Volume per atom and formation energy for a set of crystals that contain antimony

For 14 crystals that contain antimony, the volume per atom and formation energy were calculated with SevenNet at the SevenNet-0+D3(BJ) level and are given in the table. Values of the mean atomic mass follow from the composition and were not obtained from the calculations.

| crystal | structure | volume per atom (Å³) | formation energy (eV/atom) | mean atomic mass (u) |
|---|---|---|---|---|
| B2SbAs | Pmm2 | 15.754 | 0.1430 | 55 |
| Ga2In3Sb5 | C2 | 32.443 | -0.0521 | 109 |
| Ga2BiSbTe6 | Pm | 31.202 | -0.2172 | 124 |
| Sb2Se3 | C2/m | 25.644 | -0.2792 | 96 |
| Bi5SbTe5Se4 | P3m1 | 30.831 | -0.3044 | 141 |
| InBi2SbTe4S2 | Pm | 29.386 | -0.3363 | 123 |
| Sb2S3 | C2/m | 23.088 | -0.3609 | 68 |
| ScSb3Te5Se | Cm | 28.617 | -0.4081 | 113 |
| NaSbS3 | R3c | 22.632 | -0.4265 | 48 |
| BiSbBr6 | C2 | 33.745 | -0.9409 | 101 |
| Sb2O3 | Pccn | 16.170 | -1.4198 | 58 |
| Sb2AsPO8 | Pm | 14.226 | -1.6421 | 40 |
| LiNbSb2O6 | P4mm | 14.586 | -1.7011 | 44 |
| Ba2AgSbO6 | I4/m | 14.874 | -1.8096 | 60 |

The largest volume per atom in the table is that of BiSbBr6, 33.745 Å³, and the smallest is that of Sb2AsPO8, 14.226 Å³. For most crystals in the table, a larger volume per atom corresponds to a higher mean atomic mass.

One exception is NaSbS3. Its volume per atom is larger than that of Ba2AgSbO6 (22.632 Å³ against 14.874 Å³), but its mean atomic mass, 48 u, is lower than that of Ba2AgSbO6, 60 u. BiSbBr6 and Bi5SbTe5Se4 also deviate from the trend: BiSbBr6 has the larger volume per atom (33.745 Å³ against 30.831 Å³), but its mean atomic mass is lower (101 u against 141 u).